For 11 crystals that contain arsenic I calculated the mean nearest-neighbour distance and formation energy with PBEsol, using VASP. The results are in the table.

| crystal | structure | mean nearest-neighbour distance (Å) | formation energy (eV/atom) |
|---|---|---|---|
| NbAsO4 | Pna2_1 | 1.85 | −2.1204 |
| NiAsO3 | R3c | 1.88 | −0.9168 |
| AlIn3AsN3 | Pm | 2.09 | −0.1277 |
| AlSb3AsN3 | P3m1 | 2.21 | 0.0872 |
| Al3BSbAs3 | Ima2 | 2.29 | −0.0882 |
| FeAs | P6_3/mmc | 2.31 | 0.2202 |
| MgAs3P | Pc | 2.40 | −0.2038 |
| GaInSbAs | Pm | 2.56 | −0.1405 |
| Ba4Cu4SbAsP2 | Imm2 | 2.73 | −0.7391 |
| Bi5As3Te6 | Pm | 2.91 | −0.0512 |
| Cs6Y2ScAs3Se3 | P-62m | 3.06 | −0.6480 |

The lowest formation energy belonged to NbAsO4 (−2.1204 eV/atom) and the highest formation energy to FeAs (0.2202 eV/atom). Plotting the formation energy against the mean nearest-neighbour distance for these crystals gave no clear pattern. A close pair in mean nearest-neighbour distance was NbAsO4 and NiAsO3, at 1.85 Å and 1.88 Å. Their formation energy was not close at all: −2.1204 eV/atom and −0.9168 eV/atom.